# Table of band gap, mean nearest-neighbour distance and density for crystals that contain phosphorus

Below you find the band gap, mean nearest-neighbour distance and density of 13 crystals that contain phosphorus. None of these values were measured. They were calculated with TM in VASP 6.6.1. The mean atomic mass was not computed by the program. It is simply worked out from the formula.

| crystal | structure | band gap (eV) | mean atomic mass (u) | mean nearest-neighbour distance (Å) | density (g/cm³) |
|---|---|---|---|---|---|
| BP | NiAs type | 0.000 | 20.89 | 2.149 | 3.5 |
| Cu3PSe4 | P-43m | 0.000 | 67.19 | 2.339 | 5.5 |
| In3BiP2 | I-4m2 | 0.000 | 102.56 | 2.625 | 5.9 |
| Ga2CuPSe2 | I-4m2 | 0.435 | 65.32 | 2.368 | 5.2 |
| Ga2CuPSeS | C222_1 | 0.554 | 57.50 | 2.318 | 4.8 |
| Al2GaSb2P | Imm2 | 0.564 | 66.36 | 2.462 | 4.3 |
| RbCdP | P4/nmm | 0.655 | 76.28 | 2.949 | 4.7 |
| BP | wurtzite | 0.811 | 20.89 | 1.948 | 3.0 |
| InP | zinc blende | 0.864 | 72.90 | 2.545 | 4.8 |
| BP | zinc blende | 1.167 | 20.89 | 1.953 | 3.0 |
| Ga2AsP | R3m | 1.320 | 61.34 | 2.375 | 4.8 |
| AlP | zinc blende | 1.580 | 28.98 | 2.361 | 2.4 |
| AlP | P4_2/mnm | 1.824 | 28.98 | 2.345 | 2.3 |

There is a tendency in the table. Crystals with a higher mean atomic mass generally show a higher density. It holds for most crystals, but not necessarily for all. Take RbCdP and Ga2CuPSe2 as a counterexample. Their mean atomic mass values are 76.28 u and 65.32 u. Their density values are 4.7 g/cm³ and 5.2 g/cm³. So RbCdP has the higher mean atomic mass, but its density is lower. Compare RbCdP with Ga2CuPSe2. The crystal RbCdP has heavier atoms. Yet RbCdP is less dense. This is because its atoms take up more room, at 26.7 Å³ compared with 21.0 Å³. Since density is mean atomic mass divided by volume per atom, this fully explains the result. Which crystal has the highest density? The answer is In3BiP2, with 5.9 g/cm³. The lowest density is found for AlP (P4_2/mnm), with 2.3 g/cm³.